**Overview of lattice parameter b and band gap in crystals of space group Amm2 that contain oxygen**

Each row below is one of 12 crystals of space group Amm2 that contain oxygen, with its lattice parameter b and band gap as calculated by VASP using LAK.

| crystal | b (Å) | band gap (eV) |
|---|---|---|
| K2TaNbO6 | 7.996 | 2.396 |
| Li8SiGeO8 | 7.693 | 5.380 |
| PbZrO3 | 5.954 | 3.271 |
| Ba2ZrTiO6 | 5.921 | 3.240 |
| Ba2TiSnO6 | 5.840 | 2.840 |
| SnPbO3 | 5.818 | 2.127 |
| GeSnO3 | 5.787 | 2.019 |
| BaTiO3 | 5.779 | 2.623 |
| KYHf2O6 | 5.740 | 4.681 |
| KScHf2O6 | 5.688 | 3.998 |
| SnPbBi2Cl2O4 | 5.627 | 2.062 |
| SnPbSb2Cl2O4 | 5.590 | 2.510 |

For these crystals, band gap and lattice parameter b vary largely independently of each other. At the upper end of the band gap range is Li8SiGeO8, with 5.380 eV. At the lower end is GeSnO3, with 2.019 eV. The 5 crystals that contain tin have a mean band gap of 2.312 eV. The others average 3.656 eV.